Calculations with SevenNet-0 in SevenNet were carried out for 14 crystals of space group Pmmm that contain platinum, and the resulting volume per atom and density are tabulated below. The mean atomic mass is included for reference. It is fixed by the formula and does not come from the calculations.

```
crystal     mean atomic mass (u)  volume per atom (Å³)  density (g/cm³)
Ni3Pt                       92.8                12.153            12.68
Fe2NiPt                     91.4                12.277            12.36
MnNi5PdPt                   81.2                12.321            10.95
MnCoNiPt                    91.9                12.486            12.22
CoNiPtRu                   103.4                12.824            13.39
MnFe4Pd2Pt                  85.8                12.998            10.96
MnNiPtRu                   102.4                13.186            12.90
Ni2PdPt                    104.7                13.340            13.04
CoNiPt2                    126.9                13.466            15.65
FeNiPdPt                   104.0                13.548            12.75
MnNiPdPt                   103.8                13.702            12.58
FeNiAuPt                   126.6                14.154            14.86
Mn2PdPt                    102.8                15.227            11.22
AlGaPt10P2                 150.7                15.411            16.24
```

A tendency can be seen in the table: where the volume per atom is larger, the mean atomic mass is usually higher too. Exceptions do occur. For Mn2PdPt, a volume per atom of 15.227 Å³ is found together with a mean atomic mass of 102.8 u, and for Ni2PdPt, a volume per atom of 13.340 Å³ together with a mean atomic mass of 104.7 u. Thus Mn2PdPt has the larger volume per atom, but its mean atomic mass is lower.